PET-OMAD-S calculations in UPET supply the mean nearest-neighbour distance and transverse speed of sound for the 12 crystals that contain tantalum of this table.

```
crystal             mean nearest-neighbour distance (Å)  transverse speed of sound (km/s)
CaTa2O6 (P-31m)                                  2.0317                             2.725
Ta2Nb3WC6 (C2/m)                                 2.1985                             3.433
ZrTa3Al2C2 (P3m1)                                2.3484                             3.318
TaV2 (cubic Laves)                               2.6352                             2.127
HfTaSi (Ima2)                                    2.6403                             2.725
HfTa2W2C5 (C2/m)                                 2.1754                             3.235
Ta12Si2GeSn (Fm-3)                               2.6230                             2.356
TaVB4 (Immm)                                     1.9459                             4.884
TaP (rock salt)                                  2.5084                             2.395
Ta3Nb2N5 (Amm2)                                  2.2064                             3.979
TaNbVC3 (I4mm)                                   2.1166                             4.127
TaNbBi2 (Imm2)                                   2.8442                             1.837
```

A higher transverse speed of sound mostly goes with a smaller mean nearest-neighbour distance. Ta3Nb2N5 runs against this: its transverse speed of sound is higher than that of CaTa2O6 (3.979 km/s against 2.725 km/s), yet its mean nearest-neighbour distance is larger (2.2064 Å against 2.0317 Å). Crystals that contain vanadium, 3 in number, average 3.713 km/s in transverse speed of sound. The remaining ones average 2.889 km/s. Of the crystals listed, TaVB4 has the highest transverse speed of sound, at 4.884 km/s, and TaNbBi2 the lowest, at 1.837 km/s.

Some of these crystals exist only on paper, and calculations of this kind do not show which of them can be made.